### Computed density of states near the Fermi level, formation energy and density for crystals that contain silicon

Below are the calculated density of states near the Fermi level, formation energy and density of 16 crystals that contain silicon. All values come from r2SCAN+rVV10 calculations in VASP.

```
crystal,structure,DOS within 0.2 eV of the Fermi level (states/eV per atom),formation energy (eV/atom),density (g/cm³)
Si4Ge2PbC3,Imm2,0.1,0.25,5.160
Si3GeC4,Pmm2,0.2,0.48,3.749
Si3GeSnC3,P3m1,0.2,-0.03,4.612
PtSi,Pnma,0.2,-0.70,12.347
NbW2Si6,C222,0.2,-0.36,8.503
ZrSi4Ge2C3,Imm2,0.2,0.07,4.360
TiNb2Si2,P4/mbm,0.2,-0.83,6.192
TiTa2Si2,P4/mbm,0.2,-0.74,10.114
NiSi2,fluorite,0.3,-0.36,4.919
ZrSi2C3,P3m1,0.3,0.40,4.445
HfPt3Si4,Pm,0.4,-0.59,11.410
ZrPd2Si2,I4/mmm,0.5,-0.83,7.610
Ti3WSi4,Pmmm,0.5,-0.38,6.363
Ti3Ir3Si2Ge,P-62m,0.6,-0.95,10.638
RuSi2,fluorite,0.7,-0.23,5.829
CoWSi,half-Heusler,1.4,-0.01,10.747
```

The formation energy ranges from -0.95 eV/atom for Ti3Ir3Si2Ge to 0.48 eV/atom for Si3GeC4. In general, the formation energy is lower where the density is higher. CoWSi does not follow this tendency: its density is higher than that of TiNb2Si2 (10.747 g/cm³ compared with 6.192 g/cm³), yet its formation energy is higher (-0.01 eV/atom compared with -0.83 eV/atom). Although the density of Ti3Ir3Si2Ge (10.638 g/cm³) is close to that of CoWSi (10.747 g/cm³), their formation energy differs clearly: -0.95 eV/atom against -0.01 eV/atom. Of the crystals in the table, 5 contain carbon. Their mean formation energy is 0.23 eV/atom, while the others average -0.54 eV/atom.